### Crystals that contain carbon: maximum instantaneous d-shell moment, maximum lasting d-shell moment and band gap

We now look at 7 crystals that contain carbon. Their maximum instantaneous d-shell moment, maximum lasting d-shell moment and band gap, as given below, come from PBEsol+DMFT calculations carried out in w2dynamics 1.1.5 on the bands of Quantum ESPRESSO 7.5. We take the crystal structures as relaxed earlier with r2SCAN+D3(BJ). The DMFT results are for the paramagnetic state at 600 K.

| crystal | max. instantaneous moment of a d shell (μB) | max. lasting moment of a d shell (μB) | band gap (eV) |
|---|---|---|---|
| NiH12C12N2Cl4 (P-1) | 1.61 | 1.52 | 1.29 |
| FeSn2C6N6 (P-3) | 1.44 | 0.03 | 3.71 |
| CuH12C4N20F2 (P4nc) | 0.90 | 0.77 | 2.73 |
| CuH12C4N20Cl2 (P4nc) | 0.88 | 0.75 | 2.02 |
| CuH12C4Br2N20 (P4nc) | 0.88 | 0.74 | 2.29 |
| CuH12C4I2N20 (P4nc) | 0.87 | 0.73 | 1.97 |
| PdH12C12N2Cl4 (P-1) | 0.83 | 0.02 | 1.56 |

Among these crystals, FeSn2C6N6 has the largest band gap, at 3.71 eV, and NiH12C12N2Cl4 the smallest band gap, at 1.29 eV. In this table, the band gap and the maximum instantaneous d-shell moment show no clear relation to each other. If we separate out the 3 crystals that contain chlorine, their band gap averages 1.62 eV. For the rest, the average is 2.67 eV.